We calculated the defect formation energy and density of states near the Fermi level of 14 carbon vacancies in crystals that contain carbon. The method was r2SCAN. The calculations ran in the unnamed plane-wave code.

<table>
<tr><th>crystal</th><th>crystal structure</th><th>defect</th><th>defect formation energy (eV)</th><th>DOS within 0.4 eV of the Fermi level (states/eV per atom)</th></tr>
<tr><td>Ti8C5</td><td>R-3m</td><td>C vacancy (site 1 of 3), cell of 25 atoms</td><td>0.83</td><td>0.573</td></tr>
<tr><td>WMoC</td><td>P2_12_12</td><td>C vacancy (next to 4 Mo and 2 W), cell of 23 atoms</td><td>0.92</td><td>0.507</td></tr>
<tr><td>Ta2WMoC4</td><td>Amm2</td><td>C vacancy (next to 1 Mo, 3 Ta and 2 W), cell of 23 atoms</td><td>1.43</td><td>0.465</td></tr>
<tr><td>Ta6C2N</td><td>P312</td><td>C vacancy (site 1 of 2), cell of 26 atoms</td><td>2.74</td><td>0.406</td></tr>
<tr><td>Ti6AlSiC4</td><td>P-6m2</td><td>C vacancy (site 2 of 2), cell of 47 atoms</td><td>2.65</td><td>0.345</td></tr>
<tr><td>WMo2C3</td><td>P-6m2</td><td>C vacancy (next to 6 Mo), cell of 23 atoms</td><td>2.63</td><td>0.316</td></tr>
<tr><td>ZrTa3C4</td><td>P2_1/m</td><td>C vacancy (next to 3 Ta and 3 Zr), cell of 31 atoms</td><td>1.17</td><td>0.304</td></tr>
<tr><td>Zr3HfCN3</td><td>Amm2</td><td>C vacancy, cell of 31 atoms</td><td>2.24</td><td>0.295</td></tr>
<tr><td>HfNbC2</td><td>P4/mmm</td><td>C vacancy (next to 4 Hf and 2 Nb), cell of 31 atoms</td><td>1.40</td><td>0.273</td></tr>
<tr><td>ScNbC2</td><td>R-3m</td><td>C vacancy, −0.5% biaxial strain in the (0001) plane, cell of 27 atoms</td><td>0.61</td><td>0.206</td></tr>
<tr><td>Zr3HfC4</td><td>Pm-3m</td><td>C vacancy (next to 2 Hf and 4 Zr), cell of 31 atoms</td><td>1.50</td><td>0.188</td></tr>
<tr><td>Si4GeSnC4</td><td>Cm</td><td>C vacancy (site 1 of 4), cell of 29 atoms</td><td>1.37</td><td>0.179</td></tr>
<tr><td>Hf4TiC5</td><td>R-3m</td><td>C vacancy (site 2 of 3), cell of 39 atoms</td><td>1.72</td><td>0.158</td></tr>
<tr><td>Si6GeC5</td><td>Pmm2</td><td>C vacancy (site 3 of 3), cell of 47 atoms</td><td>4.07</td><td>0.061</td></tr>
</table>

For these crystals, knowing the density of states near the Fermi level does not help to guess the defect formation energy. Split the table into two groups. The 3 crystals that contain silicon have a mean defect formation energy of 2.70 eV. The rest have a mean of 1.56 eV.

We consider neutral defects only. The defect energies refer to exchange of atoms with the pure elements.